Calculated volume per atom and Drude plasma energy for crystals of two elements

This table contains calculated values of the volume per atom and Drude plasma energy for 11 crystals of two elements. The calculations were made with PBEsol in the unnamed code.

| crystal | structure | volume per atom (Å³) | Drude plasma energy (eV) |
|---|---|---|---|
| Mg3In2 | R-3m | 23.07 | 8.67 |
| PtSn2 | Pnnm | 22.73 | 5.95 |
| YAu2 | I4/mmm | 20.19 | 4.86 |
| SrIr2 | cubic Laves | 18.58 | 3.38 |
| AgAu3 | P-3m1 | 16.90 | 8.42 |
| TiAl5 | R32 | 15.98 | 4.35 |
| CuAu3 | Cu3Au type | 15.70 | 6.89 |
| Pt2W | I4/mmm | 15.28 | 2.43 |
| TiMo3 | Immm | 15.27 | 6.42 |
| Cu2Ag | P4/nmm | 13.72 | 7.93 |
| RhRu5 | R32 | 13.34 | 7.21 |

A Drude plasma energy of 8.67 eV is calculated for Mg3In2, the highest value in the table. The lowest, 2.43 eV, belongs to Pt2W. No clear relation between the Drude plasma energy and the volume per atom is seen in this table.